Notes on distance to the site's neighbours and substitution energy in point defects in crystals that contain iridium

For each of 17 point defects in crystals that contain iridium, the distance to the site's neighbours and substitution energy were calculated with r2SCAN, using the unnamed code, and are entered in the table.

| crystal | crystal structure | defect | mean distance to neighbours (Å) | substitution energy (eV) |
|---|---|---|---|---|
| ThIr | Cmcm | Ga-doped, cell of 24 atoms | 3.06 | 1.1 |
| Ti3In3Ir2 | P-62m | Nb-doped, cell of 24 atoms | 2.92 | 0.9 |
| Ir4SiGe3 | R3 | Sb-doped, cell of 32 atoms | 2.89 | 1.6 |
| PaIr3 | P4/mmm | Ru-doped, +2.4% biaxial strain in the (001) plane, cell of 32 atoms | 2.89 | 0.5 |
| NbIr | P4/mmm | Ti-doped, cell of 32 atoms | 2.81 | -0.5 |
| IrSn2 | fluorite | Pt-doped, cell of 24 atoms | 2.79 | -0.7 |
| BaIn9Ir2 | P6/mmm | Ru-doped, cell of 24 atoms | 2.78 | 0.3 |
| Ir3Mo | P6_3/mmc | Pt-doped, cell of 24 atoms | 2.75 | 0.4 |
| Ir3W | P6_3/mmc | Co-doped, cell of 24 atoms | 2.70 | 0.7 |
| Al3Ir | P6_3/mmc | Cu-doped, cell of 48 atoms | 2.70 | -0.3 |
| NiPtIr2Si4 | Pm | Sb-doped, cell of 32 atoms | 2.66 | 1.7 |
| BaIrGe | P4/nmm | As-doped, cell of 48 atoms | 2.45 | -0.4 |
| LaIrSi3 | I4mm | Pt-doped, cell of 25 atoms | 2.44 | 0.0 |
| Al4CuIr | R-3m | Fe-doped, cell of 24 atoms | 2.43 | 2.8 |
| LaGa2PtIr | Cmme | Co-doped, cell of 30 atoms | 2.39 | 2.2 |
| IrO2 | Pa-3 | Ga-doped, cell of 24 atoms | 2.00 | -2.2 |
| IrWO5 | Amm2 | Ta-doped, cell of 28 atoms | 1.98 | -2.6 |

Of all entries, Ga-doped ThIr shows the largest distance to the site's neighbours (3.06 Å) and Ta-doped IrWO5 the smallest (1.98 Å). Sorting by distance to the site's neighbours does not put the substitution energy in any recognisable order. Although Pt-doped LaIrSi3 and Fe-doped Al4CuIr are close in distance to the site's neighbours, at 2.44 Å and 2.43 Å, their substitution energies of 0.0 eV and 2.8 eV are well apart. All defects here are neutral, and their energies are for exchange of atoms with the pure elements.